Collected here are 21 point defects in crystals that contain tin together with their maximum shift of a host atom and defect formation energy, as calculated in the unnamed code with PBE+D3(BJ).

| crystal | crystal structure | defect | max. shift of a host atom (Å) | defect formation energy (eV) |
|---|---|---|---|---|
| HfNb2SnS8 | P3m1 | Nb interstitial, cell of 49 atoms | 2.868 | −1.37 |
| TiSnS4 | P-3m1 | Sn vacancy, cell of 23 atoms | 1.761 | 3.44 |
| MgSnO2 | Pm | Mg vacancy (site 1 of 3), cell of 23 atoms | 1.029 | 4.71 |
| NbSnS4 | P2/m | S interstitial, cell of 25 atoms | 1.004 | 0.96 |
| Zr2TiSnN4Cl4 | Fmm2 | Zr interstitial, cell of 37 atoms | 0.939 | −1.52 |
| SnS2 | P6_3mc | S vacancy (site 1 of 2), cell of 23 atoms | 0.671 | 1.87 |
| Pt3SnSe7S | Pm | Pt vacancy (next to 1 S and 5 Se), cell of 23 atoms | 0.526 | 2.97 |
| VSnSe4 | P2/m | Cu interstitial, cell of 25 atoms | 0.460 | −0.26 |
| TaSnS4 | P2/m | S vacancy (next to 2 Sn and 1 Ta), cell of 23 atoms | 0.459 | 1.27 |
| TiSnSeS3 | P3m1 | S vacancy (site 2 of 3), +1.6% biaxial strain in the (0001) plane, cell of 23 atoms | 0.306 | 2.81 |
| SnSeS | P-3m1 | Sn interstitial, cell of 25 atoms | 0.274 | 0.39 |
| PtSnS4 | P2/m | S-on-Pt antisite, cell of 24 atoms | 0.253 | 2.47 |
| ZrTi2SnTe8 | P2/m | Te-on-Ti antisite, cell of 24 atoms | 0.241 | 2.52 |
| SnO | P4/nmm | Sn vacancy, −0.75% biaxial strain in the (001) plane, cell of 31 atoms | 0.182 | −0.58 |
| SnPb2I6 | P-3m1 | Cu interstitial, cell of 37 atoms | 0.151 | 2.13 |
| CuSn3O4 | Pmm2 | O vacancy (next to 2 Cu and 2 Sn), cell of 31 atoms | 0.143 | 2.17 |
| ZnSn3O4 | P-1 | Zn-on-Sn antisite (site 2 of 3), cell of 32 atoms | 0.117 | 0.82 |
| GeSn2Se5S | Cm | Se-on-Ge antisite, cell of 36 atoms | 0.100 | 0.82 |
| SnPbO3 | Cmcm | Pb-on-Sn antisite, cell of 30 atoms | 0.100 | 2.42 |
| Pt2SnS6 | P-3m1 | S vacancy (site 3 of 3), cell of 35 atoms | 0.086 | 2.17 |
| HfSn2SeS5 | P3m1 | S-on-Se antisite, cell of 36 atoms | 0.028 | −0.36 |

Sorting the crystals by maximum shift of a host atom leaves their defect formation energy without any recognisable pattern. The highest defect formation energy belongs to the Mg vacancy in MgSnO2 (4.71 eV) and the lowest to the Zr interstitial in Zr2TiSnN4Cl4 (−1.52 eV).

We treat the defects as neutral, and their energies are taken relative to the pure elements with which atoms are exchanged.